The table below lists the work function and density of states near the Fermi level of 16 films with (110) faces. All values were calculated with LDA in SIESTA 5.4.2. The atomic positions and cell shapes were taken from earlier relaxations carried out with PBE.

| crystal | crystal structure | film | work function (eV) | DOS within 0.2 eV of the Fermi level (states/eV per atom) |
|---|---|---|---|---|
| NaYInAg(110) | P4mm | 10.3 Å | 2.93 | 0.634 |
| TiN(110) | rock salt | 9.0 Å | 3.16 | 0.396 |
| Ti4CN3(110) | P4/mmm | 6.4 Å | 3.44 | 0.346 |
| TiMo4(110) | I4/m | 15.0 Å | 3.73 | 0.781 |
| TiTaNbC3(110) | I4mm | 6.7 Å | 3.75 | 0.241 |
| Ti2CN(110) | P4/mmm | 6.4 Å | 3.79 | 0.322 |
| MnZn2Cu(110) | P4/mmm | 5.8 Å | 4.09 | 0.638 |
| NiCuAgSn(110) | F-43m | 4.4 Å | 4.42 | 0.599 |
| Ta2CoMo(110) | Heusler | 8.9 Å | 4.52 | 0.935 |
| Fe2NiNO(110) | I4mm | 5.9 Å | 4.58 | 0.993 |
| AlNi(110) | CsCl type | 6.1 Å | 4.78 | 0.542 |
| Fe3Co2Pt(110) | P4/mmm | 7.8 Å | 4.84 | 0.920 |
| Al2CoRu(110) | Heusler | 8.3 Å | 4.84 | 0.963 |
| CoRh(110) | P4/mmm | 7.5 Å | 4.99 | 1.723 |
| FeNiPt2(110) | P4/mmm | 7.7 Å | 5.26 | 1.401 |
| NiPt(110) | P4/mmm | 15.4 Å | 5.35 | 1.731 |

The highest density of states near the Fermi level in the table belongs to NiPt(110), with 1.731 states/eV per atom. The lowest density of states near the Fermi level is that of TiTaNbC3(110), with 0.241 states/eV per atom. In general, the work function tends to be larger where the density of states near the Fermi level is higher.

One deviation concerns NaYInAg(110) and Ti2CN(110). The density of states near the Fermi level is higher for NaYInAg(110), at 0.634 states/eV per atom against 0.322 states/eV per atom, but the work function of NaYInAg(110), 2.93 eV, is smaller than that of Ti2CN(110), 3.79 eV. Another exception concerns TiMo4(110), whose density of states near the Fermi level of 0.781 states/eV per atom is higher than the 0.542 states/eV per atom of AlNi(110), while its work function of 3.73 eV is nonetheless smaller than the 4.78 eV of AlNi(110). Taken as a group, the 3 crystals that contain platinum reach a mean density of states near the Fermi level of 1.351 states/eV per atom. The mean for the rest of the table is 0.701 states/eV per atom. Although the density of states near the Fermi level of NaYInAg(110) (0.634 states/eV per atom) is close to that of MnZn2Cu(110) (0.638 states/eV per atom), the two crystals differ markedly in work function: 2.93 eV against 4.09 eV.